### Crystals that contain sodium: minimum direct gap and mean nearest-neighbour distance

We calculate the minimum direct gap and mean nearest-neighbour distance of 8 crystals that contain sodium with PBE+U, running VASP 6.6.1, and collect the results in this table. The calculations do not produce the mean atomic mass. We compute it from the formula.

| crystal | structure | minimum direct gap (eV) | mean nearest-neighbour distance (Å) | mean atomic mass (u) |
|---|---|---|---|---|
| NaMn2InTe4 | I-42m | 1.70 | 2.844 | 94.76 |
| NaMn2InSe4 | I-42m | 1.75 | 2.640 | 70.45 |
| NaLuO2 | R-3m | 3.57 | 2.326 | 57.49 |
| NaLaO2 | R-3m | 4.26 | 2.499 | 48.47 |
| NaLaZr2O6 | P4/mmm | 3.35 | 2.228 | 44.03 |
| NaYO2 | R-3m | 4.27 | 2.361 | 35.97 |
| NaLaTi2O6 | P4/mmm | 2.52 | 2.114 | 35.36 |
| NaScO2 | R-3m | 4.64 | 2.225 | 24.99 |

The minimum direct gap ranges from 1.70 eV for NaMn2InTe4 to 4.64 eV for NaScO2. The minimum direct gap and the mean atomic mass tend to move in opposite directions: a larger minimum direct gap usually comes with a lower mean atomic mass. Compare NaLaO2 with NaLaTi2O6: NaLaO2 has a larger minimum direct gap (4.26 eV against 2.52 eV), and still its mean atomic mass is higher (48.47 u against 35.36 u). The minimum direct gap falls steadily as one element moves down its group: NaScO2 4.64 eV, NaYO2 4.27 eV, NaLaO2 4.26 eV.